Crystals of space group R3: band gap and mean nearest-neighbour distance

Calculations with AM05 in VASP 6.6.1 were carried out for 9 crystals of space group R3. The table lists the resulting band gap and mean nearest-neighbour distance. The mean atomic mass was not a result of the calculations. It followed from the chemical formula.

```json
[
  {"crystal": "HfZn2GeO6", "mean atomic mass (u)": 48, "band gap (eV)": 2.825, "mean nearest-neighbour distance (Å)": 1.951},
  {"crystal": "SrSiP", "mean atomic mass (u)": 49, "band gap (eV)": 0.000, "mean nearest-neighbour distance (Å)": 2.616},
  {"crystal": "Li2TaNbO6", "mean atomic mass (u)": 38, "band gap (eV)": 3.396, "mean nearest-neighbour distance (Å)": 1.939},
  {"crystal": "SrSiAs", "mean atomic mass (u)": 64, "band gap (eV)": 0.000, "mean nearest-neighbour distance (Å)": 2.681},
  {"crystal": "ScAlGa2O6", "mean atomic mass (u)": 31, "band gap (eV)": 3.745, "mean nearest-neighbour distance (Å)": 1.927},
  {"crystal": "SrSiSb", "mean atomic mass (u)": 79, "band gap (eV)": 0.000, "mean nearest-neighbour distance (Å)": 2.764},
  {"crystal": "NaNb2AgO6", "mean atomic mass (u)": 41, "band gap (eV)": 2.025, "mean nearest-neighbour distance (Å)": 1.994},
  {"crystal": "Sc2AlInO6", "mean atomic mass (u)": 33, "band gap (eV)": 3.835, "mean nearest-neighbour distance (Å)": 1.981},
  {"crystal": "Ru4GeSn3", "mean atomic mass (u)": 104, "band gap (eV)": 0.000, "mean nearest-neighbour distance (Å)": 2.557}
]
```

Crystals with a larger band gap generally had a smaller mean nearest-neighbour distance. Sc2AlInO6 and Li2TaNbO6 went against this trend. Sc2AlInO6 had the larger band gap of the two (3.835 eV against 3.396 eV), yet its mean nearest-neighbour distance was larger: 1.981 Å against 1.939 Å. Of all entries, SrSiSb had the largest mean nearest-neighbour distance (2.764 Å) and ScAlGa2O6 the smallest (1.927 Å). For SrSiP 2.616 Å, SrSiAs 2.681 Å, SrSiSb 2.764 Å, with one element moving down its group, each step gave a higher mean nearest-neighbour distance.